### Calculated band gaps for crystals that contain oxygen

For 10 crystals that contain oxygen, the table gives the band gaps as calculated with PBE+D3(BJ) using Quantum ESPRESSO 7.5. Structural relaxation preceded these calculations and used PBEsol. Mean atomic masses come from the chemical formulas, not from the calculations.

| crystal | structure | band gap (eV) | mean atomic mass (u) |
|---|---|---|---|
| Bi2TeO2 | I4/mmm | 0.0 | 116 |
| AuSbO2 | R-3m | 0.0 | 88 |
| Ca8Bi4SO | Cmmm | 0.8 | 86 |
| RbKHgO2 | Cmcm | 2.3 | 71 |
| KAgO2 | Cmcm | 1.1 | 45 |
| MgZn2CdO4 | Pm | 0.9 | 41 |
| SiGeSnO6 | P1 | 3.0 | 35 |
| Mg2Zn3O5 | I-4m2 | 1.5 | 32 |
| KLaC2O6 | Pmn2_1 | 3.9 | 30 |
| ZnAl2O4 | spinel | 4.1 | 26 |

The band gap mostly falls as the mean atomic mass rises across the table. One exception is RbKHgO2. It has a higher mean atomic mass than MgZn2CdO4, 71 u against 41 u, but a larger band gap, 2.3 eV against 0.9 eV.

The band gaps from PBE+D3(BJ) are usually smaller than those found by measurement.